Crystals that contain vanadium: Fermi velocity and density of states near the Fermi level

The values of Fermi velocity and density of states near the Fermi level shown here for 13 crystals that contain vanadium were obtained from calculations with LDA, run in FLEUR. All crystals were first relaxed with PBEsol, and the calculations were then performed on the relaxed structures.

```
crystal,mean Fermi velocity (×10⁵ m/s),DOS within 0.2 eV of the Fermi level (states/eV per atom)
VGaPt2 (Heusler),2.52,1.242
VFeRu2 (Heusler),2.95,1.122
VPt3 (Cu3Au type),2.64,1.096
ZrVCN (P3m1),2.31,0.838
VNi3 (I4/mmm),2.74,0.663
VAgSeO (Pmm2),2.52,0.620
VRh3 (Cu3Au type),4.86,0.595
VIr3 (Cu3Au type),4.75,0.557
VH2 (fluorite),3.56,0.451
TiVC2 (P4/mmm),4.32,0.421
TaVN2 (P-3m1),2.92,0.420
VMn (CsCl type),5.06,0.372
TiVC2 (P-6m2),4.32,0.351
```

The density of states near the Fermi level ranges from 0.351 states/eV per atom for TiVC2 (P-6m2) to 1.242 states/eV per atom for VGaPt2. As a rule, though not without exceptions, the Fermi velocity is lower for crystals whose density of states near the Fermi level is higher.

The tendency does not hold for VFeRu2 and VAgSeO. Although the density of states near the Fermi level of VFeRu2 is higher (1.122 states/eV per atom compared with 0.620 states/eV per atom), its Fermi velocity of 2.95 ×10⁵ m/s is higher than the 2.52 ×10⁵ m/s of VAgSeO. Although the density of states near the Fermi level of TiVC2 (P4/mmm) (0.421 states/eV per atom) is close to that of TaVN2 (0.420 states/eV per atom), the two differ noticeably in Fermi velocity, with 4.32 ×10⁵ m/s against 2.92 ×10⁵ m/s.